Table of formation energy, density and mean nearest-neighbour distance, crystals of space group P4/mmm

Calculations with PET-OMat-S in UPET gave the formation energy, density and mean nearest-neighbour distance shown here. The set covers 9 crystals of space group P4/mmm.

| crystal | formation energy (eV/atom) | density (g/cm³) | mean nearest-neighbour distance (Å) |
|---|---|---|---|
| Li3La | 0.26 | 2.453 | 3.20 |
| Mn6FeNi7 | −0.05 | 7.729 | 2.51 |
| TiZn2Pd | −0.35 | 7.836 | 2.67 |
| FeCu3 | 0.08 | 8.640 | 2.53 |
| NbMo3N4 | −0.32 | 8.702 | 2.16 |
| Ni2CuSn | −0.08 | 9.260 | 2.59 |
| Fe9Ni2Pt | 0.00 | 9.341 | 2.48 |
| GaAgRe2 | 0.65 | 14.878 | 2.65 |
| InPt5Si | −0.54 | 16.298 | 2.57 |

No clear trend links the density to the mean nearest-neighbour distance here.